### Crystals that contain arsenic: transverse speed of sound, formation energy and longitudinal speed of sound

We ran PET-OMAD-S calculations in UPET 0.3.1 on 8 crystals that contain arsenic, and what you see in the table are the resulting transverse speed of sound, formation energy and longitudinal speed of sound.

| crystal | structure | transverse speed of sound (km/s) | formation energy (eV/atom) | longitudinal speed of sound (km/s) |
|---|---|---|---|---|
| InAs | rock salt | 1.941 | −0.06 | 3.9 |
| MgGeSbAs | I2_12_12_1 | 2.078 | −0.12 | 4.0 |
| AlGa3Sb2As2 | Cmm2 | 2.523 | −0.21 | 4.4 |
| GaInAsP | Pmm2 | 2.528 | −0.25 | 4.6 |
| Ga5InAs3P3 | Cm | 2.752 | −0.31 | 4.9 |
| K4Ag2AsP | Amm2 | 1.896 | −0.35 | 3.3 |
| K4CdAs2 | R-3m | 1.645 | −0.39 | 3.0 |
| Al2AsP | R3m | 3.544 | −0.49 | 6.4 |

If you try to match longitudinal speed of sound against formation energy, nothing systematic comes out here. For formation energy, the two ends are InAs at −0.06 eV/atom and Al2AsP at −0.49 eV/atom.